For 15 crystals that contain germanium, I give the mean nearest-neighbour distance, formation energy and density of states near the Fermi level below. These are calculated values, obtained with HSE06 as implemented in the unnamed plane-wave code. The mean atomic mass is not a calculated result. It follows directly from the formula.

```
crystal     structure  mean atomic mass (u)  mean nearest-neighbour distance (Å)  formation energy (eV/atom)  DOS within 0.2 eV of the Fermi level (states/eV per atom)
Ge3Sn2C          P3m1                  77.9                                 2.30                      0.4554                                                      0.080
Si2Ge3C          P3m1                  47.7                                 2.19                      0.4393                                                      0.059
GeSe        CsCl type                  75.8                                 2.97                      0.2637                                                      0.477
CoGe             C2/m                  65.8                                 2.35                      0.0626                                                      0.281
Fe2CoGe         F-43m                  60.8                                 2.51                     -0.0836                                                      0.588
CuGeAsTe          R3m                  84.7                                 2.45                     -0.0847                                                      0.175
Pt4GeTe5         R-3m                 149.1                                 2.76                     -0.2201                                                      0.388
CoPtSiGe       Pmn2_1                  88.7                                 2.33                     -0.4365                                                      0.113
Ti2VSi4Ge2       C222                  44.9                                 2.54                     -0.4656                                                      0.263
ZrTiSi2Ge2       F222                  56.8                                 2.63                     -0.4959                                                      0.298
NbNiGe         P6_3mc                  74.7                                 2.47                     -0.5109                                                      0.204
TiPtSiGe       Pmn2_1                  85.9                                 2.52                     -0.6315                                                      0.267
PdPtSiGe       Pmn2_1                 100.6                                 2.44                     -0.6681                                                      0.233
Ti2V2SiGe        P4mm                  49.7                                 2.54                     -0.7405                                                      0.400
ZrNiGe         P6_3mc                  74.2                                 2.50                     -0.8859                                                      0.202
```

For density of states near the Fermi level, the range runs from 0.059 states/eV per atom for Si2Ge3C up to 0.588 states/eV per atom for Fe2CoGe. The mean nearest-neighbour distance and the density of states near the Fermi level tend to rise together in this table. I note an exception in ZrTiSi2Ge2 and Fe2CoGe. The mean nearest-neighbour distance is 2.63 Å for ZrTiSi2Ge2 and 2.51 Å for Fe2CoGe, and the density of states near the Fermi level is 0.298 states/eV per atom and 0.588 states/eV per atom, so the density of states near the Fermi level of ZrTiSi2Ge2 is lower. Fe2CoGe and Ti2VSi4Ge2 have nearly the same mean nearest-neighbour distance (2.51 Å and 2.54 Å), but clearly different densities of states near the Fermi level: 0.588 states/eV per atom and 0.263 states/eV per atom.